**Table of films that contain indium with ionisation energy, mean nearest-neighbour distance, band gap and surface energy**

This table covers 17 films that contain indium. It shows the ionisation energy, mean nearest-neighbour distance, band gap and surface energy of each. The values were computed with PBEsol, using VASP.

```
crystal,crystal structure,film,ionisation energy (eV),mean nearest-neighbour distance (Å),band gap (eV),surface energy (J/m²)
InTlSe2(101),I4/mcm,10.4 Å,4.809,2.697,1.187,0.46
Ti2InN3(10-10),P-3m1,5.3 Å,5.552,1.878,0.866,1.65
Ga2In3Sb5(100),C2,20.1 Å,4.629,2.743,0.535,0.63
Al3In2P5(11-20),R3m,4.0 Å,5.771,2.355,1.994,0.67
YSc2InN4(010),C2/m,8.2 Å,3.549,2.151,0.694,2.37
AlIn2Sb2As(010),Imm2,19.9 Å,4.591,2.622,0.348,0.46
AlIn2Sb3(11-20),P3m1,9.1 Å,4.707,2.738,0.740,0.47
Ga3InAs2P2(010),Cm,10.0 Å,5.088,2.387,0.807,0.72
Al3In2AsP4(100),Imm2,8.0 Å,5.548,2.392,1.315,0.80
In3As2P(010),Imm2,19.2 Å,4.912,2.574,0.501,0.55
GaIn2As2P(010),Cm,6.2 Å,5.056,2.455,0.382,0.66
AlInTe3(0001),R-3,6.5 Å,5.081,2.759,0.340,0.17
LiInF4(010),Pbcn,11.7 Å,9.312,1.958,3.202,0.58
InP(110),zinc blende,18.7 Å,5.171,2.532,0.922,0.68
InAlN2(11-20),R3m,8.2 Å,5.190,1.915,0.819,1.57
Al2InP3(010),Imm2,11.9 Å,5.533,2.376,1.029,0.98
Ga4InP5(010),Cm,7.8 Å,5.329,2.349,1.156,0.80
```

The band gap ranges from 0.340 eV to 3.202 eV. The low end is AlInTe3(0001). The high end is LiInF4(010). The band gap mostly grows with the ionisation energy. A few crystals may break this pattern.

Compare AlInTe3(0001) with YSc2InN4(010). The ionisation energy is higher for AlInTe3(0001), at 5.081 eV against 3.549 eV. The band gap of AlInTe3(0001), 0.340 eV, is nevertheless smaller than that of YSc2InN4(010), 0.694 eV. Another exception follows from InAlN2(11-20) and InTlSe2(101). For InAlN2(11-20), the ionisation energy is 5.190 eV. For InTlSe2(101), it is 4.809 eV. So InAlN2(11-20) has the higher ionisation energy. The band gap of InAlN2(11-20), however, is smaller: 0.819 eV against 1.187 eV.